Crystals of three elements: density, mean nearest-neighbour distance and formation energy

For 12 crystals of three elements the table gives density, mean nearest-neighbour distance and formation energy. The numbers were calculated with PET-MAD-S 1.6, run in UPET. Mean atomic mass is read off the composition, so it is not a result of the runs.

| crystal | mean atomic mass (u) | density (g/cm³) | mean nearest-neighbour distance (Å) | formation energy (eV/atom) |
|---|---|---|---|---|
| LiBeN (P2_1/c) | 9.99 | 1.97 | 1.77 | -1.023 |
| Na2LiS3 (Amm2) | 24.85 | 2.00 | 2.46 | -1.008 |
| Sc3BN4 (Pm) | 25.21 | 3.39 | 1.82 | -1.504 |
| AlGa6P7 (R3m) | 47.30 | 3.88 | 2.36 | -0.553 |
| ZnAl3Ga4 (Cm) | 53.15 | 4.66 | 2.50 | 0.044 |
| Ti3CN2 (Immm) | 30.60 | 5.20 | 2.13 | -1.716 |
| Li2AgSn (F-43m) | 60.12 | 5.71 | 2.83 | -0.380 |
| Ga5Sb4N (I-4) | 84.97 | 5.83 | 2.31 | -0.154 |
| TiTaSi2 (R-3m) | 71.25 | 7.18 | 2.54 | -0.313 |
| Cd3BiAs (Cmme) | 124.23 | 7.18 | 2.79 | 0.049 |
| LaOs4P12 (Im-3) | 74.80 | 7.91 | 2.38 | -0.696 |
| ZrHf2C3 (I4/mmm) | 80.71 | 10.54 | 2.32 | -1.098 |

The highest density belongs to ZrHf2C3, at 10.54 g/cm³, and the lowest density to LiBeN, at 1.97 g/cm³. Sort by mean atomic mass and the density mostly climbs along, though a few crystals step out of line. Compare Ga5Sb4N and LaOs4P12. The mean atomic mass of Ga5Sb4N is higher (84.97 u against 74.80 u), but its density is lower (5.83 g/cm³ against 7.91 g/cm³). Compared with LaOs4P12, Ga5Sb4N has heavier atoms but a lower density. Each atom in Ga5Sb4N takes up 24.2 Å³, against 15.7 Å³ in LaOs4P12. With density equal to mean atomic mass over volume per atom, the larger volume explains the result. The 3 crystals that contain lithium have a mean density of 3.23 g/cm³. For the others it is 6.20 g/cm³.